Below are the ionisation energy, band gap and surface energy of 11 films that contain indium. All values come from r2SCAN calculations run in VASP 6.6.1.

```
crystal            crystal structure    film  ionisation energy (eV)  band gap (eV)  surface energy (J/m²)
Al2InPN2(11-20)                 P3m1   3.5 Å                   5.907            2.3                   0.75
GaInTeS2(010)                   Imm2   7.5 Å                   5.378            2.3                   0.41
In3AsPN(11-20)                  P3m1   6.0 Å                   5.142            0.7                   0.58
AlInBiAs(11-20)                  R3m  15.6 Å                   4.736            0.6                   0.50
GaIn2SbAs2(100)                 Imm2   4.3 Å                   5.249            1.7                   0.45
InCl(100)                       Cmcm   6.4 Å                   5.367            2.1                   0.18
Ga2InP3(10-10)                P6_3mc  10.2 Å                   5.255            1.3                   0.66
Ga3In3Sb2As4(010)                 Cm  19.2 Å                   4.735            0.5                   0.58
GaInAg2Se4(100)                  I-4  12.0 Å                   5.886            0.7                   0.60
InSb(110)                zinc blende   4.7 Å                   5.008            1.3                   0.37
RbInTe2(101)                  I4/mcm   8.5 Å                   4.853            1.7                   0.32
```

The ionisation energy and the band gap mostly move together here. A crystal with a higher ionisation energy usually also has a larger band gap. For GaInAg2Se4(100) against GaIn2SbAs2(100) it works the other way: the higher ionisation energy belongs to GaInAg2Se4(100) (5.886 eV against 5.249 eV), but the band gap of GaInAg2Se4(100) is smaller (0.7 eV against 1.7 eV).